For 10 crystals of space group Pbcn that contain oxygen, the density and mean nearest-neighbour distance were calculated with SevenNet-0 using SevenNet, and the results are collected in the table below. Whereas the other quantities were calculated, the mean atomic mass is fixed by the chemical formula.

| crystal | mean atomic mass (u) | density (g/cm³) | mean nearest-neighbour distance (Å) |
|---|---|---|---|
| Al2O3 | 20.4 | 4.0 | 1.879 |
| MgNb2O6 | 34.0 | 4.8 | 1.919 |
| GeO2 | 34.9 | 6.1 | 1.896 |
| Ga2O3 | 37.5 | 6.4 | 1.960 |
| ZrO2 | 41.1 | 5.2 | 2.103 |
| Y2O3 | 45.2 | 5.2 | 2.251 |
| SnO2 | 50.2 | 6.7 | 2.066 |
| In2O3 | 55.5 | 7.2 | 2.171 |
| WO3 | 58.0 | 6.7 | 1.871 |
| PbO2 | 79.7 | 9.2 | 2.179 |

As a general tendency, rather than a rule, the crystals with a higher mean atomic mass are also those with a higher density. The tendency does not hold for Y2O3 and Ga2O3. The mean atomic mass is 45.2 u for Y2O3 and 37.5 u for Ga2O3, but the density of Y2O3, 5.2 g/cm³, is lower than the 6.4 g/cm³ of Ga2O3. Since density is the mean atomic mass divided by the volume per atom, heavier atoms can be offset by a larger volume. This is the case for Y2O3, whose volume per atom of 14.484 Å³ exceeds the 9.801 Å³ of Ga2O3, so that Y2O3 is the less dense crystal. The density increases monotonically along Al2O3 4.0 g/cm³, Ga2O3 6.4 g/cm³, In2O3 7.2 g/cm³, a series in which one element descends a group of the periodic table. The highest density in the table belongs to PbO2, at 9.2 g/cm³, while the lowest is that of Al2O3, at 4.0 g/cm³.